We ran PBE calculations in FLEUR MaX-R8.1 for 6 crystals of three elements, and the table shows the resulting densities of states near the Fermi level. Structure relaxation was done in an earlier step, using r2SCAN. The mean atomic mass is not a calculated result. It follows directly from the formula.

| crystal | structure | mean atomic mass (u) | DOS within 0.2 eV of the Fermi level (states/eV per atom) |
|---|---|---|---|
| Pt6RhIr | P-6m2 | 183.20 | 1.84 |
| Ta5NbSb2 | P-4m2 | 155.15 | 0.37 |
| In2AuSn | P-6m2 | 136.33 | 0.45 |
| TiRu2W | P4/mmm | 108.46 | 0.73 |
| SrGa2Pd2 | I4/mmm | 87.98 | 0.56 |
| ZrMoSi2 | Pmm2 | 60.84 | 0.49 |

Of all entries, Ta5NbSb2 has the lowest density of states near the Fermi level and Pt6RhIr the highest, at 0.37 states/eV per atom and 1.84 states/eV per atom respectively. We see no clear connection between mean atomic mass and density of states near the Fermi level across these crystals.